Worked example: density and mean nearest-neighbour distance for crystals that contain nitrogen

The density and mean nearest-neighbour distance of 10 crystals that contain nitrogen are given below. These values come from calculations with PET-MAD-S 1.6 in UPET 0.3.1. The mean atomic masses require no calculation. They are taken from the formulas.

| crystal | density (g/cm³) | mean nearest-neighbour distance (Å) | mean atomic mass (u) |
|---|---|---|---|
| AlIn2N3 (P-3m1) | 7.43 | 2.200 | 49.77 |
| Sc4AlInN6 (C2/m) | 5.08 | 2.159 | 33.81 |
| ZrMoN2 (Pnnm) | 7.96 | 2.235 | 53.80 |
| HfSi2N4 (R3m) | 6.86 | 1.864 | 41.53 |
| V4N3O (Pm-3m) | 6.22 | 2.059 | 32.72 |
| HfTi2CN2 (Imm2) | 8.24 | 2.150 | 52.37 |
| GaSbN2 (P3m1) | 5.53 | 2.004 | 54.87 |
| Al3InN4 (Pm) | 4.51 | 1.913 | 31.47 |
| AlGa2P2N (Imm2) | 4.02 | 2.166 | 40.40 |
| GaIn2N3 (Pm) | 6.70 | 2.036 | 56.90 |

We look for a trend between the density and the mean nearest-neighbour distance. This table shows none. Look at the column for the mean nearest-neighbour distance. Its largest entry, 2.235 Å, is that of ZrMoN2. Its smallest entry, 1.864 Å, is that of HfSi2N4.